Listed: reflectance at 589 nm, extinction coefficient at 193 nm and median optical transition energy of 9 crystals that contain gallium. All values were calculated with r2SCAN (shifted to the r2SCAN0 gap) in VASP 6.6.1.

| crystal | structure | reflectance at 589 nm (%) | extinction coefficient at 193 nm | median optical transition energy (eV) |
|---|---|---|---|---|
| AlGa7C6 | Pm | 24.12 | 2.537 | 6.873 |
| Ga4C3 | R-3m | 24.72 | 2.532 | 6.748 |
| Al3Ga5C6 | Pm | 22.46 | 2.384 | 7.233 |
| Al3GaC3 | Pm | 20.21 | 1.798 | 7.668 |
| AlGaAu2Se4 | I-4 | 26.16 | 1.551 | 5.933 |
| AlGaAg2Se4 | I-4 | 18.35 | 1.395 | 7.142 |
| AlGaCu2Se4 | I-4 | 20.48 | 1.260 | 7.113 |
| Li2AlGaSe4 | I-4 | 13.95 | 1.085 | 7.945 |
| AgGaS2 | I-42d | 16.49 | 1.069 | 8.053 |

Of all entries, the median optical transition energy is highest for AgGaS2, at 8.053 eV, and lowest for AlGaAu2Se4, at 5.933 eV. Where the reflectance at 589 nm is higher, the median optical transition energy is mostly lower. An exception is Al3Ga5C6: its reflectance at 589 nm is higher than that of AlGaAg2Se4 (22.46 % against 18.35 %), yet its median optical transition energy is higher (7.233 eV against 7.142 eV).